# The calculated formation energy and lattice parameter a of a set of crystals of space group P4/mbm

The table brings together 8 crystals of space group P4/mbm and their formation energy and lattice parameter a, every figure the result of a calculation with MACE-MPA-0+D3(BJ), run in MACE 0.3.16.

| crystal | formation energy (eV/atom) | a (Å) |
|---|---|---|
| Sr2ZrHfO6 | −3.563 | 5.77 |
| NaSbO3 | −1.805 | 5.42 |
| SrZrO3 | −3.474 | 5.80 |
| NaTaO3 | −2.857 | 5.50 |
| Sr2HfTiO6 | −3.511 | 5.63 |
| NaNbO3 | −2.607 | 5.52 |
| SrHfO3 | −3.639 | 5.74 |
| SrTiO3 | −3.390 | 5.54 |

Of all the crystals here, NaSbO3 has the highest formation energy, at −1.805 eV/atom, and SrHfO3 the lowest formation energy, at −3.639 eV/atom. As a loose trend, the lattice parameter a is smaller in those crystals whose formation energy is higher. One pair that breaks the pattern is SrZrO3 and SrHfO3. Although SrZrO3 has a higher formation energy (−3.474 eV/atom, compared with −3.639 eV/atom for SrHfO3), its lattice parameter a is larger (5.80 Å, compared with 5.74 Å). Moving one element down its group, the formation energy falls at every step: SrTiO3 −3.390 eV/atom, SrZrO3 −3.474 eV/atom, SrHfO3 −3.639 eV/atom.